Listed here are 8 crystals of space group Imm2 that contain platinum and their mean nearest-neighbour distance, density and formation energy, each value calculated by UPET with PET-OMat-S.

```
crystal     mean nearest-neighbour distance (Å)  density (g/cm³)  formation energy (eV/atom)
LaSmPt2Rh2                                2.882            12.72                      −0.899
GdZn2AgPt2                                2.725            12.38                      −0.694
NbNiPt                                    2.709            13.02                      −0.486
AlCuPt                                    2.620            11.45                      −0.604
CoCuPt                                    2.596            13.56                      −0.038
FeCoNiPt                                  2.544            12.37                      −0.086
NiPtRuSi6                                 2.392             6.48                      −0.398
CoNiPtSi6                                 2.347             6.33                      −0.427
```

CoCuPt has the highest formation energy at −0.038 eV/atom. LaSmPt2Rh2 has the lowest formation energy at −0.899 eV/atom. A larger mean nearest-neighbour distance generally goes with a lower formation energy here, though not in every case. CoCuPt and CoNiPtSi6 go against this: CoCuPt has the larger mean nearest-neighbour distance (2.596 Å against 2.347 Å) but the higher formation energy (−0.038 eV/atom against −0.427 eV/atom). For the 3 crystals that contain cobalt, mean formation energy is −0.184 eV/atom. For all others it is −0.616 eV/atom.